Comparing surface energy and mean nearest-neighbour distance across films with (311) faces

The table gives calculated values for 12 films with (311) faces. It shows the surface energy and mean nearest-neighbour distance. We used MACE-MPA-0 in MACE for all of them.

```
crystal	crystal structure	film	surface energy (J/m²)	mean nearest-neighbour distance (Å)
Au(311)	fcc	12.5 Å	0.86	2.861
InPt3(311)	Cu3Au type	4.8 Å	1.49	2.673
Pt(311)	fcc	3.5 Å	1.79	2.670
Cu3Pd(311)	Cu3Au type	4.4 Å	1.54	2.514
VIr3(311)	Cu3Au type	3.4 Å	2.90	2.505
Al2Pt(311)	antifluorite	10.7 Å	1.50	2.505
AlNi3(311)	Cu3Au type	5.3 Å	2.50	2.445
Co(311)	fcc	10.4 Å	2.66	2.420
Ni(311)	fcc	9.4 Å	3.18	2.411
NiSi2(311)	fluorite	8.1 Å	1.36	2.315
CoSi2(311)	fluorite	9.6 Å	1.93	2.301
Cu2O(311)	Pn-3m	7.6 Å	0.93	1.860
```

The surface energy is highest for Ni(311), at 3.18 J/m². It is lowest for Au(311), at 0.86 J/m². In this table, the mean nearest-neighbour distance and the surface energy do not seem to be related. The mean nearest-neighbour distance of Cu3Pd(311) (2.514 Å) is close to that of VIr3(311) (2.505 Å). The surface energy is not close, though. It is 1.54 J/m² for Cu3Pd(311) and 2.90 J/m² for VIr3(311).